## Calculation of Young's modulus, transverse speed of sound, Poisson's ratio and mean nearest-neighbour distance for crystals of space group Cmcm

The table lists the Young's modulus, transverse speed of sound, Poisson's ratio and mean nearest-neighbour distance of 7 crystals of space group Cmcm, as calculated with PBE in the unnamed code.

```
crystal	Young's modulus (GPa)	transverse speed of sound (km/s)	Poisson's ratio	mean nearest-neighbour distance (Å)
ZnGe2O5	166.8	3.40	0.33	1.89
NaLiH4Cl2O2	29.2	2.58	0.27	1.48
LiTaO3	59.3	2.00	0.36	1.91
SrLa2O4	63.7	2.00	0.38	2.42
Cu3Se2S	59.4	1.99	0.36	2.33
InSb	45.9	1.63	0.29	3.00
TaAgO3	34.8	1.40	0.40	1.97
```

Crystals with a higher transverse speed of sound tend to have a smaller mean nearest-neighbour distance. An exception is found in SrLa2O4 and TaAgO3: the transverse speed of sound of SrLa2O4 is higher (2.00 km/s against 1.40 km/s), yet its mean nearest-neighbour distance is larger (2.42 Å against 1.97 Å). For InSb a mean nearest-neighbour distance of 3.00 Å was obtained, the largest in the set, and for NaLiH4Cl2O2 one of 1.48 Å, the smallest.